Young's modulus and elastic constant C33 of crystals that contain sulfur, computed values

All Young's modulus and elastic constant C33 values for the 13 crystals that contain sulfur below were calculated in UPET at the PET-MAD-S 1.6+D3(BJ) level.

| crystal | Young's modulus (GPa) | C33 (GPa) |
|---|---|---|
| KLuS2 (R-3m) | 84 | 85 |
| GaInS2 (P3m1) | 51 | 45 |
| CaHfS3 (R32) | 85 | 119 |
| Al8Se7S (P3m1) | 57 | 54 |
| Zn2CdHgS4 (P3m1) | 55 | 125 |
| AlAsSe2S2 (P-4) | 19 | 17 |
| Sn2Se3S (P3m1) | 50 | 35 |
| Al4TeSe2S (R3m) | 44 | 30 |
| TiSnS4 (I-4) | 32 | 45 |
| In4TeSe2S (R3m) | 39 | 39 |
| Mg5Te4S (I-4m2) | 38 | 50 |
| YAgS2 (P3m1) | 47 | 99 |
| Zn3CdSeS3 (P3m1) | 70 | 134 |

The Young's modulus and the elastic constant C33 tend to rise together: where the Young's modulus is higher, the elastic constant C33 is mostly higher too. This is not without exceptions. Sn2Se3S, whose Young's modulus of 50 GPa is higher than that of Mg5Te4S (38 GPa), has an elastic constant C33 of 35 GPa, which is lower than the 50 GPa of Mg5Te4S. Of all the crystals in the table, CaHfS3 shows the highest Young's modulus (85 GPa) and AlAsSe2S2 the lowest (19 GPa).